# Effective electron mass, formation energy, mean nearest-neighbour distance and density for crystals that contain bismuth

The table lists the effective electron mass, formation energy, mean nearest-neighbour distance and density of 17 crystals that contain bismuth, calculated with PBEsol in the unnamed code.

```
crystal       structure  electron mass (mₑ)  formation energy (eV/atom)  mean nearest-neighbour distance (Å)  density (g/cm³)
Li3Bi             Fm-3m                0.35                     -0.5661                                 2.88            5.186
CaMgBiF          P4/nmm                0.22                     -1.7594                                 2.66            5.533
Na2BiSbTe4         C2/m                0.13                     -0.4808                                 3.11            5.853
KNaBi8I2O12        Immm                0.33                     -1.0977                                 2.35            6.002
RbBiTe2        P6_3/mmc                0.14                     -0.5968                                 3.26            6.048
BaBiAsO6           P312                0.47                     -1.6176                                 1.98            6.197
Sr2ScBiO6           R-3                0.64                     -2.5160                                 2.17            6.365
CuBiPCl          Pmn2_1                0.23                     -0.2263                                 2.36            6.376
CaBi2O6          Pmn2_1                0.90                     -1.3041                                 2.12            7.077
BiVO4            P4/nbm                0.86                     -1.9644                                 1.85            7.189
ScBiSeO2           Cmcm                0.51                     -1.9566                                 2.32            7.290
LiBiO3             R-3c                0.54                     -1.2457                                 1.95            7.337
In2Ag3BiO6         C2/m                0.98                     -0.9657                                 2.10            7.568
CaCdBi4O12           Pm                0.56                     -1.0666                                 2.12            7.603
LaAl2BiO6           R32                0.32                     -2.7750                                 2.01            7.679
LaAg2BiSe2O2       P4mm                0.17                     -1.3384                                 2.53            8.300
TaNbBi2O8            P2                1.32                     -2.2256                                 2.00            8.651
```

Across the table the effective electron mass ranges from 0.13 mₑ for Na2BiSbTe4 to 1.32 mₑ for TaNbBi2O8. Crystals with a larger effective electron mass mostly have a smaller mean nearest-neighbour distance. The tendency does not hold for CaBi2O6 and BaBiAsO6. With an effective electron mass of 0.90 mₑ against 0.47 mₑ, CaBi2O6 still has a mean nearest-neighbour distance of 2.12 Å, which is larger than the 1.98 Å of BaBiAsO6. The 12 crystals that contain oxygen have a mean effective electron mass of 0.63 mₑ, the others one of 0.21 mₑ.

Some of these crystals exist only on paper, and calculations of this kind cannot tell whether they can be made.